### Crystals that contain vanadium: maximum atomic spin moment, mean nearest-neighbour distance and density

10 crystals that contain vanadium. Columns: maximum atomic spin moment, mean nearest-neighbour distance and density. Values calculated with PBEsol, run in VASP.

```json
[
  {"crystal": "Mg3V2As3 (R32)", "max. spin moment of an atom (μB)": 1.946, "mean nearest-neighbour distance (Å)": 2.613, "density (g/cm³)": 4.9},
  {"crystal": "Hf2VMn4W (R-3m)", "max. spin moment of an atom (μB)": 0.153, "mean nearest-neighbour distance (Å)": 2.582, "density (g/cm³)": 12.4},
  {"crystal": "VGaCo2 (Pm-3m)", "max. spin moment of an atom (μB)": 0.817, "mean nearest-neighbour distance (Å)": 2.442, "density (g/cm³)": 8.6},
  {"crystal": "BaEuV2O6 (P4/mmm)", "max. spin moment of an atom (μB)": 6.418, "mean nearest-neighbour distance (Å)": 2.082, "density (g/cm³)": 7.1},
  {"crystal": "V2AlB2 (Cmmm)", "max. spin moment of an atom (μB)": 0.331, "mean nearest-neighbour distance (Å)": 2.051, "density (g/cm³)": 5.0},
  {"crystal": "ScTa2VO8 (Imm2)", "max. spin moment of an atom (μB)": 1.719, "mean nearest-neighbour distance (Å)": 1.974, "density (g/cm³)": 7.1},
  {"crystal": "VWO4 (Pnc2)", "max. spin moment of an atom (μB)": 1.370, "mean nearest-neighbour distance (Å)": 1.955, "density (g/cm³)": 8.0},
  {"crystal": "HfNbV2O8 (C222)", "max. spin moment of an atom (μB)": 1.417, "mean nearest-neighbour distance (Å)": 1.953, "density (g/cm³)": 5.7},
  {"crystal": "VO2 (I4_1/amd)", "max. spin moment of an atom (μB)": 1.048, "mean nearest-neighbour distance (Å)": 1.903, "density (g/cm³)": 4.3},
  {"crystal": "VO2 (C2/m)", "max. spin moment of an atom (μB)": 1.110, "mean nearest-neighbour distance (Å)": 1.805, "density (g/cm³)": 4.1}
]
```

BaEuV2O6 has the largest maximum atomic spin moment in the table, 6.418 μB. Hf2VMn4W has the smallest, 0.153 μB. No clear relation between density and maximum atomic spin moment in this table.